**Crystals with the Heusler structure that contain tin: elastic constant C11, elastic constant C44 and maximum zone-centre phonon frequency without LO shift**

The elastic constant C11, elastic constant C44 and maximum zone-centre phonon frequency without LO shift shown here for 6 crystals with the Heusler structure that contain tin are calculated values. The unnamed code was used, with PBEsol as the method.

| crystal | C11 (GPa) | C44 (GPa) | max. phonon at Γ, no LO shift (cm⁻¹) |
|---|---|---|---|
| FeRu2Sn | 320.3 | 118 | 224.23 |
| LiCo2Sn | 202.7 | 100 | 437.67 |
| CoRu2Sn | 281.7 | 99 | 227.97 |
| Ni2AgSn | 168.6 | 82 | 209.29 |
| AgPd2Sn | 158.4 | 72 | 174.00 |
| AuPd2Sn | 165.5 | 63 | 161.62 |

Among the listed crystals, the elastic constant C44 is highest for FeRu2Sn, at 118 GPa, and lowest for AuPd2Sn, at 63 GPa. In general, the elastic constant C11 is higher where the elastic constant C44 is higher. This does not hold for every pair. LiCo2Sn has a higher elastic constant C44 than CoRu2Sn (100 GPa against 99 GPa), but a lower elastic constant C11 (202.7 GPa against 281.7 GPa). For LiCo2Sn and CoRu2Sn, almost equal values of elastic constant C44 are found, 100 GPa and 99 GPa, while the elastic constant C11 differs clearly: 202.7 GPa against 281.7 GPa.